### Table: elastic constant C33 and elastic constant C13 of crystals of three elements

For 8 crystals of three elements, the elastic constant C33 and elastic constant C13 were calculated with PBE using SIESTA, and the results are collected in the table below. The mean atomic mass is not a result of the calculations. It follows directly from the chemical formula.

```
crystal	C33 (GPa)	mean atomic mass (u)	C13 (GPa)
MgHfO3 (R32)	237.55	50.2	86.5
GaTlF4 (I-4m2)	24.06	58.3	12.4
Ga2HgS4 (I-4)	53.52	66.9	29.6
CdCuO2 (P-4m2)	108.94	52.0	73.4
GaAlSb2 (P-4m2)	74.54	85.1	32.6
Au2BrCl (P4/mmm)	73.62	127.3	53.4
NbCoRu2 (P4/mmm)	347.23	88.5	215.2
TiAl6W (P4/mmm)	261.66	49.2	52.6
```

There is a general tendency for the elastic constant C13 to rise with the elastic constant C33: a higher elastic constant C33 mostly goes with a higher elastic constant C13. The trend does not hold everywhere. Compare TiAl6W and CdCuO2, with an elastic constant C33 of 261.66 GPa and 108.94 GPa respectively. Although TiAl6W has the higher elastic constant C33, its elastic constant C13 of 52.6 GPa is lower than the 73.4 GPa found for CdCuO2. Of the crystals in the table, NbCoRu2 has the highest elastic constant C33 (347.23 GPa) and GaTlF4 the lowest elastic constant C33 (24.06 GPa).